## Table of volume per atom, Young's modulus, Poisson's ratio and Debye temperature for crystals of three elements

The table lists the volume per atom, Young's modulus, Poisson's ratio and Debye temperature of 18 crystals of three elements, calculated with PBEsol in the unnamed plane-wave code.

```
crystal                    volume per atom (Å³)  Young's modulus (GPa)  Poisson's ratio  elastic Debye temperature (K)
Zn3Te2Se (Imm2)                            26.0                  66.17             0.30                            238
Zn2TeSe (R3m)                              25.1                  67.35             0.30                            245
In4SbP3 (Cm)                               27.5                  72.66             0.29                            259
Ta5W4Mo (P4/mmm)                           16.5                 222.04             0.36                            285
TaMoC2 (R3m)                               13.1                 138.47             0.41                            325
Zn3CdO4 (Pmm2)                             12.7                  88.80             0.39                            331
CaMnF6 (Fm-3m)                             16.5                  65.61             0.33                            402
Sr3VO4 (Pm-3m)                             15.0                 164.24             0.24                            476
Zr3AlN (Cmcm)                              17.1                 229.89             0.23                            500
HfMo2C3 (P-3m1)                            10.7                 387.16             0.30                            569
PNO (I2_12_12_1)                           12.6                 116.68             0.11                            621
TiGeO3 (cubic perovskite)                  11.3                 231.63             0.30                            628
TeSeO6 (R-3)                               10.6                 256.60             0.12                            652
TiNbAl6 (Cmmm)                             15.6                 239.65             0.17                            661
TiAlC2 (P4/mmm)                             9.8                 294.41             0.28                            812
TiMoN2 (P312)                               9.6                 548.94             0.23                            851
Ti4CN3 (P4/mmm)                             9.4                 504.65             0.21                            967
ScNbB4 (P6/mmm)                             9.3                 556.67             0.13                           1051
```

- At 27.5 Å³, the volume per atom of In4SbP3 is the largest in the set. ScNbB4 has the smallest, 9.3 Å³.
- Crystals with a larger volume per atom mostly have a lower Debye temperature.
- Zr3AlN and TaMoC2 go the other way. Zr3AlN has the larger volume per atom, 17.1 Å³ against 13.1 Å³, and still its Debye temperature is higher, 500 K against 325 K.
- Another exception involves TiNbAl6 and HfMo2C3. TiNbAl6 shows the larger volume per atom, 15.6 Å³ versus 10.7 Å³, but its Debye temperature of 661 K is higher than the 569 K of HfMo2C3.